# Crystals that contain silver: formation energy and volume per atom

The following table holds calculated formation energy and volume per atom for 10 crystals that contain silver. VASP 6.6.1 was used with r2SCAN for all of them.

<table>
<tr><th>crystal</th><th>formation energy (eV/atom)</th><th>volume per atom (Å³)</th></tr>
<tr><td>LiAg2Sn (P4_2/mmc)</td><td>−0.099</td><td>18.3</td></tr>
<tr><td>KAgGeF6 (F-43m)</td><td>−2.490</td><td>16.5</td></tr>
<tr><td>Ag2PbO2 (C2/c)</td><td>−0.666</td><td>17.7</td></tr>
<tr><td>AlCuAg2 (C2/c)</td><td>−0.031</td><td>15.2</td></tr>
<tr><td>La2Ag3Pt3 (Amm2)</td><td>−0.606</td><td>21.3</td></tr>
<tr><td>InAg6Sn (P4/mmm)</td><td>0.006</td><td>18.6</td></tr>
<tr><td>AgAu2Sn (P4/mmm)</td><td>−0.043</td><td>19.4</td></tr>
<tr><td>Ag3PTe4 (I-42m)</td><td>0.002</td><td>30.5</td></tr>
<tr><td>Ag4TeSe3S2 (Cm)</td><td>−0.061</td><td>20.9</td></tr>
<tr><td>Al9CuAg2 (P4/mmm)</td><td>0.039</td><td>15.8</td></tr>
</table>

No crystal in the table has a volume per atom above that of Ag3PTe4, which is 30.5 Å³. No crystal has one below that of AlCuAg2, which is 15.2 Å³. There is no clear link between the volume per atom and the formation energy in this set.